Calculations with PET-OMAD-S in UPET supply the longitudinal speed of sound, transverse speed of sound and mean nearest-neighbour distance of 9 crystals of space group P-3m1 that contain nitrogen, and these values make up the table below.

| crystal | longitudinal speed of sound (km/s) | transverse speed of sound (km/s) | mean nearest-neighbour distance (Å) |
|---|---|---|---|
| Zr3CN2 | 7.7 | 4.482 | 2.278 |
| ScInN2 | 7.2 | 4.229 | 2.271 |
| ZrTaN2 | 6.7 | 3.867 | 2.231 |
| ScGaInN3 | 6.9 | 3.884 | 2.208 |
| YGa2N3 | 6.5 | 3.364 | 2.199 |
| Hf4Mo2CN5 | 6.0 | 3.241 | 2.185 |
| ZrMo3C2N2 | 7.8 | 4.381 | 2.178 |
| YGa5N6 | 7.0 | 3.960 | 2.156 |
| Ti2MoN3 | 8.1 | 4.227 | 2.102 |

No clear tendency links the longitudinal speed of sound with the mean nearest-neighbour distance in this set of crystals.